**Crystals that contain nitrogen and their effective electron mass and minimum direct gap**

The following table holds calculated effective electron mass and minimum direct gap for 10 crystals that contain nitrogen. GPAW was used with PBEsol for all of them.

| crystal | structure | electron mass (mₑ) | minimum direct gap (eV) |
|---|---|---|---|
| Si3Ge2SnN8 | Pm | 0.4 | 2.60 |
| Y2Al3B3N8 | Pm | 1.1 | 1.30 |
| Sc5Al3N8 | P3m1 | 0.6 | 1.87 |
| Zr3Si3N8 | C2 | 0.6 | 1.52 |
| Ti2SiN4 | Cc | 1.6 | 1.43 |
| Si3N4 | Fd-3m | 0.4 | 3.30 |
| Mg2SiSnN4 | I-4 | 0.3 | 2.42 |
| Lu2AsN | P3m1 | 0.3 | 0.91 |
| ScAl5N6 | R3 | 0.8 | 3.84 |
| YScAl2In2N6 | P3m1 | 0.5 | 1.89 |

The minimum direct gap ranges from 0.91 eV for Lu2AsN to 3.84 eV for ScAl5N6. Sort the crystals by effective electron mass. The minimum direct gap then follows no clear trend.